Computed Poisson's ratio and Young's modulus of crystals of space group Imm2 that contain phosphorus

For 11 crystals of space group Imm2 that contain phosphorus, the Poisson's ratio and Young's modulus given below were calculated with PET-OMAD-S using UPET.

\begin{tabular}{lrr}
\hline
crystal & Poisson's ratio & Young's modulus (GPa) \\
\hline
Ga3AsPN & 0.283 & 122.64 \\
Al3PN2 & 0.255 & 208.99 \\
Ga2InAs2P & 0.281 & 83.09 \\
In2AsP & 0.305 & 80.92 \\
B3PN2 & 0.181 & 505.78 \\
In2B3P5 & 0.257 & 160.64 \\
Al2Ga2InP5 & 0.282 & 100.68 \\
In3As2P & 0.292 & 70.04 \\
TiWAsP & 0.257 & 260.60 \\
AlIn6BP6N2 & 0.300 & 101.44 \\
Al2BAsP2 & 0.260 & 135.73 \\
\hline
\end{tabular}

On the whole, the Young's modulus falls as the Poisson's ratio rises, though the trend admits exceptions. Ga3AsPN has a higher Poisson's ratio than Ga2InAs2P (0.283 against 0.281), yet its Young's modulus is higher, at 122.64 GPa against 83.09 GPa.